For 6 crystals of space group Fd-3m that contain boron, the density and lattice parameter a were calculated with PBE using VASP, and the results are given below. PBE usually gives volumes slightly larger than measured, and so densities slightly too low.

| crystal | density (g/cm³) | a (Å) |
|---|---|---|
| TlB | 9.0 | 6.824 |
| PdB3 | 4.8 | 7.296 |
| Nb2B5 | 4.7 | 8.780 |
| B5As2 | 4.3 | 8.568 |
| Zn2BF | 2.8 | 9.127 |
| B3N | 2.1 | 6.664 |

The density does not follow the lattice parameter a in any clear way here. The largest lattice parameter a in the table belongs to Zn2BF (9.127 Å), the smallest to B3N (6.664 Å).